# A table of shear modulus and elastic constant C13 for crystals of space group P-3m1

We calculated the shear modulus and elastic constant C13 of 10 crystals of space group P-3m1 with WC, using SIESTA, and list them in the table.

```
crystal,shear modulus (GPa),C13 (GPa)
CdPb2Te3,19.86,38
ScInCu2O4,34.90,107
CuPtSn2,35.08,86
Mg3SeO2,49.84,66
HgPb2Te3,12.49,41
Sn3Te2S,30.99,40
YIn2N3,97.51,95
GeSn,21.98,30
Mg3SO2,78.62,53
CsLi3S2,4.31,6
```

On the whole, the elastic constant C13 is higher where the shear modulus is higher, although the rule is not strict. Not every pair fits, however. Compared with ScInCu2O4, Mg3SO2 has the higher shear modulus, 78.62 GPa against 34.90 GPa, and still its elastic constant C13 of 53 GPa is lower than the 107 GPa of ScInCu2O4. The highest shear modulus belongs to YIn2N3 (97.51 GPa) and the lowest to CsLi3S2 (4.31 GPa).